For 8 crystals of space group Pm, we calculated the mean nearest-neighbour distance and formation energy with PBEsol, using VASP 6.6.1. The results are collected in the table that follows.

```
crystal       mean nearest-neighbour distance (Å)  formation energy (eV/atom)
TiTaWN3                                     2.151                       -1.27
NiPtSi2                                     2.361                       -0.66
GaIn2TlSb4                                  2.746                       -0.01
MgZn2CdTe4                                  2.672                       -0.48
Si5Ge4Sn3C4                                 2.106                        0.36
Mg5Zn5Au2                                   2.741                       -0.03
Al2Ga2SbAsP2                                2.411                       -0.30
Si3Sn3P8                                    2.316                        0.13
```

No crystal here exceeds Si5Ge4Sn3C4 in formation energy, which reaches 0.36 eV/atom, and none falls below TiTaWN3, at -1.27 eV/atom. The formation energy does not appear to follow the mean nearest-neighbour distance in any clear way for this set of crystals.